### Elastic constant C33, Debye temperature and elastic constant C44 across a set of crystals of space group P-3m1

Below are the elastic constant C33, Debye temperature and elastic constant C44 of 10 crystals of space group P-3m1. All values come from calculations with MACE-MPA-0 in MACE.

| crystal | C33 (GPa) | elastic Debye temperature (K) | C44 (GPa) |
|---|---|---|---|
| LaYTi2O6 | 236.07 | 419.5 | 68 |
| AlGa2InO6 | 273.28 | 529.6 | 99 |
| Y2PTe2Se | 101.23 | 241.8 | 39 |
| Sc5InN6 | 350.37 | 746.1 | 116 |
| CoMoP2 | 432.46 | 540.6 | 155 |
| LuScO3 | 193.37 | 335.6 | 93 |
| Al6NiAg3 | 142.06 | 282.7 | 20 |
| In2AgAu2 | 100.51 | 128.3 | 14 |
| ScNiAu2O4 | 317.83 | 317.1 | 34 |
| Na2AgI3 | 28.03 | 135.6 | 9 |

Crystals with a higher Debye temperature mostly have a higher elastic constant C44 as well. Compare LaYTi2O6 and LuScO3. Although the Debye temperature of LaYTi2O6 is higher (419.5 K against 335.6 K), its elastic constant C44 (68 GPa) is lower than the 93 GPa of LuScO3. At 746.1 K, the Debye temperature of Sc5InN6 is the highest in the set. That of In2AgAu2, 128.3 K, is the lowest.